For 8 films with (111) faces that contain iron, we calculated the maximum atomic spin moment and density of states near the Fermi level using PBEsol as implemented in FLEUR, and the results are collected here.

| crystal | crystal structure | film | max. spin moment of an atom (μB) | DOS within 0.2 eV of the Fermi level (states/eV per atom) |
|---|---|---|---|---|
| Fe(111) | bcc | 7.2 Å | 2.72 | 1.3 |
| Fe13Mo2(111) | – | 12 Å, Mo at the surface | 2.36 | 0.8 |
| Fe3Ge(111) | Cu3Au type | 4.1 Å | 2.31 | 1.1 |
| Fe6NiPt(111) | – | 8 Å, Ni at the surface | 2.81 | 1.3 |
| Fe2Co3Pt15(111) | – | 11 Å, Fe at the surface | 3.24 | 1.4 |
| GaFe3(111) | Cu3Au type | 8.3 Å | 2.40 | 1.0 |
| FeCu(111) | – | 8 Å, Fe at the surface | 2.59 | 1.0 |
| FeNi3(111) | Cu3Au type | 4.0 Å | 2.86 | 1.2 |

- As a general tendency, the maximum atomic spin moment is larger in crystals whose density of states near the Fermi level is higher.
- Compare Fe(111) and FeNi3(111): the density of states near the Fermi level is higher for Fe(111) (1.3 states/eV per atom against 1.2 states/eV per atom), while the maximum atomic spin moment of Fe(111) is smaller (2.72 μB against 2.86 μB).
- At the two ends of the maximum atomic spin moment range sit Fe2Co3Pt15(111), with 3.24 μB, and Fe3Ge(111), with 2.31 μB.